## Density of states near the Fermi level, distance to the site's neighbours and change in volume per atom across a set of point defects in crystals that contain nitrogen

The table below gives the density of states near the Fermi level, distance to the site's neighbours and change in volume per atom of 21 point defects in crystals that contain nitrogen, calculated with r2SCAN in the unnamed plane-wave code.

```
crystal     crystal structure                      defect  DOS within 0.4 eV of the Fermi level (states/eV per atom)  mean distance to neighbours (Å)  change in volume (%)
AlIn5Sb4N2                 Pm                      20% Ge                                                      0.240                           1.9093                 -1.45
Ti2N                 I4_1/amd                       10% C                                                      0.453                           2.0804                  0.60
Nb4N3                  I4/mmm   C-doped, cell of 35 atoms                                                      0.394                           2.1682                  0.40
ZrHfTi4N6                C2/m                     16.7% C                                                      0.351                           2.1910                  1.26
HfN                 rock salt   C-doped, cell of 54 atoms                                                      0.262                           2.2401                  0.32
Sc3InN                  Pm-3m   C-doped, cell of 40 atoms                                                      0.432                           2.2427                  0.73
Hf2Ti2NbN5                R3m                      25% Zr                                                      0.370                           2.2573                  0.31
ZrHf2CN2                 P3m1  Ti-doped, cell of 24 atoms                                                      0.281                           2.2720                 -1.23
Zr2HfTiN4                P2/m  Mo-doped, cell of 32 atoms                                                      0.345                           2.2875                 -1.07
Ti6CN5                   C2/m   F-doped, cell of 24 atoms                                                      0.406                           2.2926                  1.68
ZrHf5CN5                   Cm   O-doped, cell of 48 atoms                                                      0.281                           2.3633                 -0.25
Ti7C3N4                   R3m                     8.33% S                                                      0.315                           2.3670                  2.78
WN                    WC type  Re-doped, cell of 36 atoms                                                      0.412                           2.3761                  1.09
NbN                   WC type  As-doped, cell of 36 atoms                                                      0.121                           2.3809                  0.38
HfTi4N5                  R-3m                        5% S                                                      0.387                           2.3815                  2.65
Zr3HfNb2N6              P-6m2                    8.33% Sn                                                      0.322                           2.4009                  0.82
TaNb3N4                  Imm2                    6.67% Bi                                                      0.180                           2.4235                  2.27
PaN                 rock salt   Y-doped, cell of 54 atoms                                                      0.614                           2.4630                 -0.24
Zr3HfN4                  Imm2                    6.25% Cl                                                      0.272                           2.4794                  2.96
Ga2AsN                    R3m  Sb-doped, cell of 28 atoms                                                      0.126                           2.5039                  2.20
ThN                 rock salt  Cl-doped, cell of 32 atoms                                                      0.423                           2.7453                  1.74
```

The highest density of states near the Fermi level in the table belongs to Y-doped PaN, at 0.614 states/eV per atom, and the lowest to As-doped NbN, at 0.121 states/eV per atom. For this set of crystals, distance to the site's neighbours and density of states near the Fermi level appear to be unrelated. The distance to the site's neighbours hardly differs between Y-doped PaN (2.4630 Å) and Zr3HfN4 with 6.25% Cl (2.4794 Å). The density of states near the Fermi level, on the other hand, does: 0.614 states/eV per atom against 0.272 states/eV per atom.